## Volume per atom, formation energy, density and Fermi velocity of crystals that contain mercury

For 8 crystals that contain mercury, the table gives the volume per atom, formation energy, density and Fermi velocity as calculated with vdW-DF-cx in SIESTA.

```
crystal            volume per atom (Å³)  formation energy (eV/atom)  density (g/cm³)  mean Fermi velocity (×10⁵ m/s)
Li3Hg (Fm-3m)                      16.7                      -0.325            5.494                           8.038
HgPbS2 (Amm2)                      24.0                      -0.540            8.160                           3.716
HgSnS2 (P4mm)                      24.1                      -0.267            6.611                           7.184
HgZnTe2 (R-3m)                     25.6                      -0.140            8.439                           6.036
HgSb3 (I4/mmm)                     26.1                       0.140            9.011                          10.171
HgSnTeSe (P4/mmm)                  27.1                      -0.343            8.042                           6.684
HgBi3 (I4/mmm)                     28.9                       0.046           11.897                          10.197
HgPbTe2 (R-3m)                     30.8                      -0.250            8.943                           6.052
```

For the volume per atom, the extremes are HgPbTe2 at 30.8 Å³ and Li3Hg at 16.7 Å³. A larger volume per atom mostly goes with a higher density in this table.

The tendency does not hold for HgSnTeSe and HgZnTe2: HgSnTeSe has the larger volume per atom, 27.1 Å³ against 25.6 Å³, but a lower density, 8.042 g/cm³ against 8.439 g/cm³. For any crystal, density in g/cm³ = 1.6605 × (mean atomic mass in u) / (volume per atom in Å³). Splitting the table, the 3 crystals that contain tellurium give a mean volume per atom of 27.8 Å³ and the remaining ones 24.0 Å³.